Values of maximum shift of a host atom, density of states near the Fermi level and defect formation energy were calculated for 7 arsenic interstitials in crystals that contain arsenic using r2SCAN in the unnamed code and are tabulated here.

| crystal | crystal structure | defect | max. shift of a host atom (Å) | DOS within 0.4 eV of the Fermi level (states/eV per atom) | defect formation energy (eV) |
|---|---|---|---|---|---|
| In7Sb2As5 | Immm | As interstitial, cell of 29 atoms | 2.355 | 0.338 | 0.5 |
| GaB6As | C2 | As interstitial, cell of 33 atoms | 1.948 | 0.126 | 2.2 |
| Ga6InSb5As2 | R3m | As interstitial, cell of 43 atoms | 1.537 | 0.101 | 2.2 |
| CuAsS | Pnma | As interstitial, cell of 25 atoms | 0.783 | 0.132 | 2.4 |
| ZrPdAs | P-62m | As interstitial, cell of 28 atoms | 1.239 | 0.444 | 3.0 |
| Nb8As3P5 | Cm | As interstitial, cell of 33 atoms | 1.931 | 0.376 | 4.4 |
| Ti4As3 | I-43d | As interstitial, cell of 29 atoms | 0.838 | 0.701 | 4.7 |

The defect formation energy ranges from 0.5 eV for the As interstitial in In7Sb2As5 to 4.7 eV for the As interstitial in Ti4As3. Crystals with a higher defect formation energy tend to have a higher density of states near the Fermi level as well, though not without exception. Compare the As interstitial in GaB6As and the As interstitial in In7Sb2As5: the defect formation energy is 2.2 eV for the As interstitial in GaB6As and 0.5 eV for the As interstitial in In7Sb2As5, so the As interstitial in GaB6As has the higher defect formation energy. Its density of states near the Fermi level is nevertheless lower, at 0.126 states/eV per atom against 0.338 states/eV per atom. Defect energies are given for neutral defects, with atoms exchanged with the pure elements.